Crystals of four elements: calculated density and mean nearest-neighbour distance

This table lists 8 crystals of four elements together with their density and mean nearest-neighbour distance, each computed with MN15 as implemented in VASP 6.6.1.

```
crystal,structure,density (g/cm³),mean nearest-neighbour distance (Å)
InAgTeSe,I2_12_12_1,5.867,2.6611
MgCu2GeTe4,I-42m,5.354,2.6222
CdCu2GeTe4,I-42m,5.985,2.6204
ZnCu2GeTe4,I-42m,5.896,2.5933
AlCd2AgSe4,I-42m,5.323,2.4834
AlCd2AuSe4,I-42m,6.075,2.4802
LiAlCd2Se4,I-42m,4.643,2.4734
Ga2Cu2Te3S,C2,5.663,2.4268
```

The density is highest for AlCd2AuSe4, at 6.075 g/cm³, and lowest for LiAlCd2Se4, at 4.643 g/cm³. For the crystals listed, knowledge of the density gives little indication of the mean nearest-neighbour distance. The 5 crystals that contain tellurium have a mean density of 5.753 g/cm³, compared with 5.347 g/cm³ for the remainder.